Crystals that contain thallium: Young's modulus, mean nearest-neighbour distance, elastic constant C11 and density of states near the Fermi level

Each of the 7 crystals that contain thallium in the table was calculated with r2SCAN in VASP, and the rows give the resulting Young's modulus, mean nearest-neighbour distance, elastic constant C11 and density of states near the Fermi level.

```
crystal,structure,Young's modulus (GPa),mean nearest-neighbour distance (Å),C11 (GPa),DOS within 0.2 eV of the Fermi level (states/eV per atom)
CaTl3,Cu3Au type,38.0,3.4140,50.1,0.5
YTl3,Cu3Au type,47.8,3.3483,72.5,0.5
TlAgO2,R-3m,53.7,2.1219,128.6,0.2
Y3TlP4,Pm-3m,115.3,2.8503,177.4,0.2
TlBiO3,cubic perovskite,162.7,2.3061,233.4,0.4
Lu3TlC,Pm-3m,190.9,2.5777,215.8,0.1
TlMo3N,Pm-3m,317.2,2.2645,467.6,0.6
```

The Young's modulus spans from 38.0 GPa for CaTl3 to 317.2 GPa for TlMo3N. The elastic constant C11 and the Young's modulus move mostly in the same direction: a higher elastic constant C11 usually goes with a higher Young's modulus. The tendency does not hold for TlBiO3 compared with Lu3TlC. With 233.4 GPa its elastic constant C11 is higher than the 215.8 GPa of Lu3TlC, while its Young's modulus of 162.7 GPa is lower than 190.9 GPa.